Calculations with revPBE in GPAW were carried out for 15 crystals of two elements, and the resulting Fermi velocity and density of states near the Fermi level are tabulated below. Relaxation of the crystal structures had been carried out with PBE in advance. The mean atomic mass column follows directly from the formula, not from the calculations.

```
crystal   structure  mean Fermi velocity (×10⁵ m/s)  DOS within 0.2 eV of the Fermi level (states/eV per atom)  mean atomic mass (u)
TiN       rock salt                            6.98                                                       0.43                  30.9
Li3In         Fm-3m                            8.50                                                       0.40                  33.9
MnS       rock salt                            4.98                                                       0.48                  43.5
SrMg      CsCl type                            4.76                                                       0.92                  56.0
SnH        P4_2/mmc                           10.35                                                       0.32                  59.9
TiMo           Cmmm                            4.36                                                       1.22                  71.9
NbCr           R-3m                            4.31                                                       1.13                  72.5
NbCu           R-3m                            5.21                                                       0.90                  78.2
CuRu2        P4/mmm                            3.73                                                       1.53                  88.6
Fe3Pt    Cu3Au type                            3.10                                                       1.13                  90.7
Cu3Pt          P2/m                            6.34                                                       0.39                  96.4
ZnPt         P4/mmm                           11.36                                                       0.22                 130.2
Ta2Cu        P4/mmm                            4.42                                                       0.63                 141.8
YAu       CsCl type                            6.05                                                       0.60                 142.9
TiTa3          Cmmm                            3.32                                                       1.66                 147.7
```

A tendency is seen for the density of states near the Fermi level to be lower in crystals whose Fermi velocity is higher. CuRu2 does not follow this tendency. Compared with Fe3Pt, it has the higher Fermi velocity (3.73 ×10⁵ m/s against 3.10 ×10⁵ m/s), but the higher density of states near the Fermi level (1.53 states/eV per atom against 1.13 states/eV per atom).